Calculated band gap and lattice parameter a for crystals of space group P3 that contain oxygen

The table lists the band gap and lattice parameter a of 17 crystals of space group P3 that contain oxygen, calculated with PBEsol in VASP. Band gaps from PBEsol are usually smaller than measured ones.

| crystal | band gap (eV) | a (Å) |
|---|---|---|
| WSi2GeO8 | 0.000 | 5.18 |
| Mg4Ta2O9 | 0.000 | 5.18 |
| ZrSi2GeO8 | 4.605 | 5.30 |
| RbKAl2Ge2O8 | 3.667 | 5.30 |
| ZrSi3O8 | 5.173 | 5.31 |
| HfSiGe2O8 | 4.256 | 5.31 |
| ZrSiGe2O8 | 4.340 | 5.32 |
| SiGePb2O8 | 1.309 | 5.41 |
| SiSn3O8 | 2.275 | 5.48 |
| Ti2GeSnO8 | 3.634 | 5.74 |
| HfTi2GeO8 | 3.563 | 5.91 |
| Na2PClO8 | 0.000 | 5.95 |
| Na2PBrO8 | 0.000 | 5.99 |
| Hf3GeO8 | 4.649 | 6.04 |
| Na2PO8F | 0.000 | 6.25 |
| Na6SO5 | 1.359 | 6.50 |
| Na6S5O | 0.934 | 7.48 |

The band gap says little about the lattice parameter a in this set of crystals. Crystals that contain sodium (5 in the table) average 6.43 Å in lattice parameter a, the rest 5.46 Å.